# Results of a calculation of band gaps for crystals that contain zinc

In a series of unnamed-code calculations with DD-PBE0, the band gaps were determined for 8 crystals that contain zinc, and the table summarizes the outcome. The geometries entering the calculations had been obtained earlier by relaxation with r2SCAN. The mean atomic mass listed for each crystal follows from its formula alone and does not come from the calculations. These results say nothing about whether all of the crystals can be made, and some of them have so far existed only on paper.

```
crystal	structure	band gap (eV)	mean atomic mass (u)
MgZnSeS	Cc	3.741	50.18
Zn2SeS	I-42d	2.890	60.45
Mg3ZnSe2S2	C2	4.152	45.04
ZnBiAsSe	R3m	0.532	107.06
ZnAlSbSe	R3m	0.836	73.27
ZnAlPSe	R3m	2.978	50.58
MgZn3Se2S2	C2	3.271	55.31
ZnInAsSe	R3m	0.730	83.52
```

As a rule, though not without exceptions, the crystals with a larger band gap are those with a lower mean atomic mass. An exception to the trend appears when MgZn3Se2S2 is compared with ZnAlPSe. The band gap of MgZn3Se2S2, 3.271 eV, is larger than that of ZnAlPSe, 2.978 eV, and still its mean atomic mass is higher, 55.31 u against 50.58 u. Of all the crystals listed, Mg3ZnSe2S2 shows the largest band gap (4.152 eV) and ZnBiAsSe the smallest (0.532 eV). The mean band gap amounts to 3.514 eV among the 4 crystals that contain sulfur and to 1.269 eV among the remaining ones.